### Computed values of density of states near the Fermi level and maximum atomic spin moment in crystals of four elements

This table covers 13 crystals of four elements. For each crystal it gives density of states near the Fermi level and maximum atomic spin moment. The values come from PBE calculations run in Quantum ESPRESSO. The crystal structures were relaxed beforehand with LDA.

```
crystal	structure	DOS within 0.2 eV of the Fermi level (states/eV per atom)	max. spin moment of an atom (μB)
AuRuC2O6	R-3	0.46	0.48
CsKMoF6	F-43m	0.82	1.04
Sr2RuSnO6	I4/m	0.50	1.06
Sr2RuPbO6	I4/m	0.26	1.21
VAuC2O6	R-3	0.52	1.52
MnZn3Be3Co	P-4m2	0.51	2.03
SrFe2PbO6	P4/mmm	0.23	2.59
Mn6ZnAgN2	P4/mmm	0.78	2.60
Mn6ZnAuN2	P4/mmm	0.73	2.64
SrFeSO2	P4/mmm	0.31	2.67
La2Mn3AuSi4	P-4m2	0.69	2.79
Fe2NiPdPt2	Cm	0.88	2.99
MnAuC2O6	R-3	0.38	3.41
```

Knowing the maximum atomic spin moment of a crystal in this table says little about its density of states near the Fermi level. For MnAuC2O6, the maximum atomic spin moment is 3.41 μB. No other crystal in the table reaches this value. At the other end, AuRuC2O6 has the smallest maximum atomic spin moment, 0.48 μB.